Results for point defects in crystals that contain sulfur: maximum gap near the Fermi level, defect formation energy and outward shift of the neighbours

We report the maximum gap near the Fermi level, defect formation energy and outward shift of the neighbours of 11 point defects in crystals that contain sulfur. All values were computed with PBE+D3(BJ) in GPAW.

```
crystal     crystal structure                                                                        defect  max. gap near the Fermi level (eV)  defect formation energy (eV)  mean outward shift of neighbours (Å)
WMoTeS3                  P3m1                                            Mo-on-W antisite, cell of 24 atoms                                0.25                        −0.427                                −0.004
Ga2In2SeS3               P3m1  S-on-Se antisite, +1.5% biaxial strain in the (0001) plane, cell of 32 atoms                                0.61                        −0.355                                −0.023
MoSeS                   P-6m2                                            S-on-Se antisite, cell of 24 atoms                                0.65                        −0.556                                −0.021
Ga3InS4                  P3m1                                    Ga vacancy (site 1 of 3), cell of 31 atoms                                0.75                         2.682                                −0.579
W3MoSe6S2                  Pm                              Mo-on-W antisite (site 2 of 3), cell of 24 atoms                                0.77                        −0.342                                −0.003
WMoS4                     R3m                                            W-on-Mo antisite, cell of 24 atoms                                0.81                         0.145                                 0.001
WSeS                    P-6m2                                            Se-on-S antisite, cell of 24 atoms                                0.82                         0.557                                 0.025
BiSI                     Pnma                                            I-on-Bi antisite, cell of 24 atoms                                0.95                         2.546                                 0.152
ZrS2                CdI2 type                                                  Zr vacancy, cell of 26 atoms                                0.97                         1.982                                 0.131
As2S3                    C2/m                                    As vacancy (6-fold site), cell of 29 atoms                                0.97                         2.317                                 0.004
Al2SeS                  P-6m2                                            Se-on-S antisite, cell of 32 atoms                                1.13                         0.526                                 0.045
```

A larger maximum gap near the Fermi level usually goes with a larger outward shift of the neighbours in this set. The Ga vacancy in Ga3InS4 and the Mo-on-W antisite in WMoTeS3 form an exception. The Ga vacancy in Ga3InS4 leads in maximum gap near the Fermi level, with 0.75 eV against 0.25 eV. Its outward shift of the neighbours is smaller nonetheless, with −0.579 Å against −0.004 Å. The outward shift of the neighbours reaches its maximum of 0.152 Å for the I-on-Bi antisite in BiSI. Its minimum, −0.579 Å, belongs to the Ga vacancy in Ga3InS4.

We consider neutral defects only. Their energies assume exchange of atoms with the pure elements.